Computed mean nearest-neighbour distances of crystals that contain lanthanum

For 9 crystals that contain lanthanum I computed mean nearest-neighbour distances at the PBEsol level in VASP 6.6.1. The table gives the values. The mean atomic mass is given by the formula and was not part of the calculations.

| crystal | structure | mean atomic mass (u) | mean nearest-neighbour distance (Å) |
|---|---|---|---|
| LaInAu2 | Heusler | 161.9 | 3.078 |
| BaLaAg4 | F-43m | 118.0 | 3.075 |
| Cs2NaLaCl6 | P4/mmm | 64.0 | 2.878 |
| LaGa4In2 | Cmm2 | 92.5 | 2.683 |
| LiLaGeP2 | Pmmm | 56.1 | 2.600 |
| La8TeSe2SO8 | C2/m | 77.8 | 2.532 |
| Na2LaNdO4 | I-4m2 | 49.1 | 2.379 |
| La2TiVO6 | Fm-3m | 47.3 | 2.098 |
| LaYGa2O6 | Fm-3m | 46.3 | 2.074 |

The largest value of mean nearest-neighbour distance in this set, 3.078 Å, is that of LaInAu2. The smallest, 2.074 Å, is that of LaYGa2O6. The mean atomic mass and the mean nearest-neighbour distance tend to rise together: a higher mean atomic mass usually comes with a larger mean nearest-neighbour distance. An exception is LaGa4In2: its mean atomic mass (92.5 u) is higher than that of Cs2NaLaCl6 (64.0 u), yet its mean nearest-neighbour distance (2.683 Å) is smaller than that of Cs2NaLaCl6 (2.878 Å).